This record gives calculated elastic constant C44, Debye temperature and elastic constant C33 for 10 crystals of two elements. The calculations were run in VASP with PBEsol.

| crystal | structure | C44 (GPa) | elastic Debye temperature (K) | C33 (GPa) |
|---|---|---|---|---|
| TiAs | NiAs type | 126.67 | 437 | 209.84 |
| MnPt | P4/mmm | 114.34 | 313 | 257.69 |
| TiN | NiAs type | 93.84 | 838 | 653.75 |
| Ni2Pd | CdI2 type | 81.27 | 422 | 363.39 |
| Nb2Mo3 | I4/mmm | 74.08 | 416 | 418.02 |
| LiPt5 | P6/mmm | 71.60 | 287 | 428.03 |
| NiCu3 | P-6m2 | 51.03 | 399 | 320.21 |
| InAg5 | P-62m | 24.47 | 206 | 179.05 |
| CsBi | P4/mmm | 20.86 | 160 | 63.07 |
| KC | I4_1/acd | 6.73 | 258 | 37.45 |

As a rule, where the elastic constant C44 was higher, the Debye temperature was higher too. The trend did not hold for MnPt compared with Ni2Pd. Although MnPt had the higher elastic constant C44 (114.34 GPa versus 81.27 GPa), its Debye temperature (313 K) was lower than that of Ni2Pd (422 K). The elastic constant C44 was highest for TiAs (126.67 GPa) and lowest for KC (6.73 GPa).